## Table of maximum gap near the Fermi level and change in volume per atom for point defects in crystals that contain oxygen

Below are calculated values of the maximum gap near the Fermi level and change in volume per atom for 17 point defects in crystals that contain oxygen. The method is PBE, and the program is the unnamed code.

```
crystal,crystal structure,defect,max. gap near the Fermi level (eV),change in volume (%)
Ag2O,Pn-3m,25% F,0.47,-6.46
LiAgO,P-42m,"Zn-doped, cell of 24 atoms",0.43,-1.49
Ti2CoNiO6,R3,"Al-doped, cell of 40 atoms",0.48,-1.01
BaSrIn2O5,Cc,"Y-doped, cell of 36 atoms",1.13,-0.52
ZnO,wurtzite,5.56% Mg,0.87,-0.07
TiSn3O8,C222,11.1% Sb,2.02,0.94
SiGeO4,Cmmm,"N-doped, cell of 24 atoms",1.86,0.96
SrCeO3,P3m1,"Ba-doped, cell of 30 atoms",1.87,1.91
MgZn3O4,P3m1,"F-doped, cell of 32 atoms",0.92,1.96
Al2O3,C2/m,8.33% Ge,2.38,2.39
SnP2O7,P-1,"F-doped, cell of 40 atoms",2.54,2.81
MgZn5O6,P3m1,"S-doped, cell of 36 atoms",0.91,2.89
GaInO3,C2/m,"Sn-doped, cell of 30 atoms",1.05,3.21
Na3VO4,I-42m,"Sn-doped, cell of 32 atoms",3.36,3.31
Ba2SrHf3O9,Cmmm,"Cl-doped, cell of 30 atoms",3.42,3.68
AlGaGeO5,Pc,"Cd-doped, cell of 32 atoms",2.37,4.04
Mg2Zn3O5,R-3m,"La-doped, cell of 40 atoms",1.48,6.63
```

As a tendency, the maximum gap near the Fermi level is larger in crystals whose change in volume per atom is larger. This does not hold for every pair. The tendency fails for S-doped MgZn5O6 and TiSn3O8 with 11.1% Sb. Of the two, S-doped MgZn5O6 has the larger change in volume per atom, with 2.89 % against 0.94 %. But the maximum gap near the Fermi level of S-doped MgZn5O6 is smaller: 0.91 eV against 2.02 eV. Likewise, La-doped Mg2Zn3O5 has a larger change in volume per atom than F-doped SnP2O7 (6.63 % and 2.81 %). Its maximum gap near the Fermi level does not follow. It is smaller, with 1.48 eV for La-doped Mg2Zn3O5 and 2.54 eV for F-doped SnP2O7. The maximum gap near the Fermi level of Cl-doped Ba2SrHf3O9 is 3.42 eV, the largest in the table. The maximum gap near the Fermi level of Zn-doped LiAgO is 0.43 eV, the smallest.